**Crystals of the Cu3Au type: Fermi velocities**

The Fermi velocities of 10 crystals of the Cu3Au type were calculated with LDA in FLEUR, and the results are collected in the following table. All values refer to crystal structures that had been relaxed with PBEsol in an earlier step. Unlike the other columns, the mean atomic mass is determined by the formula alone and was not calculated.

```
crystal  mean atomic mass (u)  mean Fermi velocity (×10⁵ m/s)
Fe3Si                    48.9                            1.72
AlPd3                    86.6                            3.53
Ni3Ge                    62.2                            1.65
CrAu3                   160.7                            4.39
LiAu3                   149.5                            8.04
Ti3Ag                    62.9                            1.58
YSn3                    111.3                            7.05
CaTl3                   163.3                            8.84
FeCo3                    58.2                            2.38
Fe3Ge                    60.0                            1.92
```

Mean atomic mass and Fermi velocity are positively correlated in this set: crystals whose mean atomic mass is higher mostly have a higher Fermi velocity. This does not apply to every pair. Ti3Ag has a higher mean atomic mass than FeCo3 (62.9 u and 58.2 u) and nevertheless a lower Fermi velocity (1.58 ×10⁵ m/s and 2.38 ×10⁵ m/s).